### Results for crystals of space group Cm that contain tin: volume per atom, density and formation energy

The table below lists the volume per atom, density and formation energy of 21 crystals of space group Cm that contain tin, which I calculated with LDA in VASP.

```
crystal        volume per atom (Å³)  density (g/cm³)  formation energy (eV/atom)
Mg2Ti3SnO10                   11.46            4.263                      −3.101
Sc2GeSnO7                     12.94            4.586                      −2.825
Mg2TiSn3O10                   12.36            5.146                      −2.533
Ga2Cd3SnO8                    12.46            6.885                      −1.755
In2Cd3SnO8                    13.84            6.971                      −1.610
SnPb5Se3S3                    26.01            7.915                      −0.570
ZnSn2SeS2                     22.64            5.451                      −0.543
Pd8Ge4Sn3Pb                   17.20           10.290                      −0.498
Sn2SeS3                       22.57            5.059                      −0.479
MgGe2SnN4                     13.03            5.485                      −0.372
InAuSn                        23.41           10.178                      −0.219
LiMg2Sn                       20.68            3.498                      −0.175
InAgSn                        23.32            8.104                      −0.035
SiGe2Sn                       24.02            5.047                       0.050
SiGeSn                        25.09            4.841                       0.084
SiSn                          26.29            4.636                       0.127
Si2Ge2SnPb                    25.89            5.636                       0.189
SnGeSiC                       17.78            5.405                       0.428
Si3Ge2Sn3PbC3                 19.04            6.024                       0.517
SiSnPbC                       21.45            7.084                       0.560
Si3GeSn3Pb2C3                 20.66            6.454                       0.566
```

A plot of formation energy against density for these crystals would show no clear trend. Sc2GeSnO7 and SiSn have nearly the same density (4.586 g/cm³ and 4.636 g/cm³), but their formation energy differs clearly: −2.825 eV/atom against 0.127 eV/atom.